### Density of states near the Fermi level and phonon-limited resistivity at 300 K of crystals that contain tantalum

The density of states near the Fermi level and phonon-limited resistivity at 300 K shown here for 14 crystals that contain tantalum were obtained by calculation, with r2SCAN as the method and the unnamed code as the program.

| crystal | structure | DOS within 0.2 eV of the Fermi level (states/eV per atom) | resistivity from phonons at 300 K (μΩ cm) |
|---|---|---|---|
| TaMo2 | P-3m1 | 0.48 | 4.8 |
| TaMo3 | Fm-3m | 0.47 | 5.8 |
| Ta2VMo3 | P4/mmm | 0.71 | 6.2 |
| TiTa2Si6 | C222 | 0.23 | 14.2 |
| TaAlCoPt | P4mm | 0.48 | 14.7 |
| Hf3TaC4 | Pm-3m | 0.18 | 16.6 |
| Ta3NbN2 | P3m1 | 0.42 | 18.8 |
| Ti2TaGe6 | C222 | 0.32 | 19.0 |
| Zr2TaGe6 | C222 | 0.29 | 20.6 |
| TaAlCu | Imma | 0.48 | 23.0 |
| HfTa3Si2 | Fmm2 | 0.53 | 34.1 |
| Zr2Ta2VN5 | P-6m2 | 0.40 | 47.8 |
| Ta4Al3 | P6/mmm | 0.73 | 52.8 |
| Ta2WMoC4 | Pmm2 | 0.49 | 81.5 |

We see no systematic link between the phonon-limited resistivity at 300 K and the density of states near the Fermi level among these crystals. If we separate out the 3 crystals that contain aluminium, their mean density of states near the Fermi level is 0.56 states/eV per atom, against 0.41 states/eV per atom for the rest. The highest density of states near the Fermi level in the table belongs to Ta4Al3, at 0.73 states/eV per atom, and the lowest to Hf3TaC4, at 0.18 states/eV per atom.